## Table of elastic constant C12, mean nearest-neighbour distance and Debye temperature for crystals of two elements

Below are the calculated elastic constant C12, mean nearest-neighbour distance and Debye temperature of 7 crystals of two elements. All values come from SevenNet-l3i5 calculations in SevenNet.

| crystal | C12 (GPa) | mean nearest-neighbour distance (Å) | elastic Debye temperature (K) |
|---|---|---|---|
| CuBr (wurtzite) | 43 | 2.464 | 162.6 |
| CuI (wurtzite) | 34 | 2.618 | 171.3 |
| CuCl (wurtzite) | 46 | 2.328 | 191.5 |
| InS (rock salt) | 24 | 2.825 | 218.9 |
| SnS (rock salt) | 26 | 2.922 | 239.2 |
| CoNi4 (I4/m) | 155 | 2.476 | 493.5 |
| ScN (rock salt) | 111 | 2.255 | 837.9 |

Of the crystals listed, CoNi4 has the highest elastic constant C12 (155 GPa) and InS the lowest (24 GPa). In general, the mean nearest-neighbour distance is smaller where the elastic constant C12 is higher. CoNi4 and CuCl run against this tendency. The elastic constant C12 is 155 GPa for CoNi4 and 46 GPa for CuCl, but the mean nearest-neighbour distance of CoNi4, 2.476 Å, is larger than that of CuCl, 2.328 Å. Along CuCl 46 GPa, CuBr 43 GPa, CuI 34 GPa, where a single element moves down its group, the elastic constant C12 drops at each step.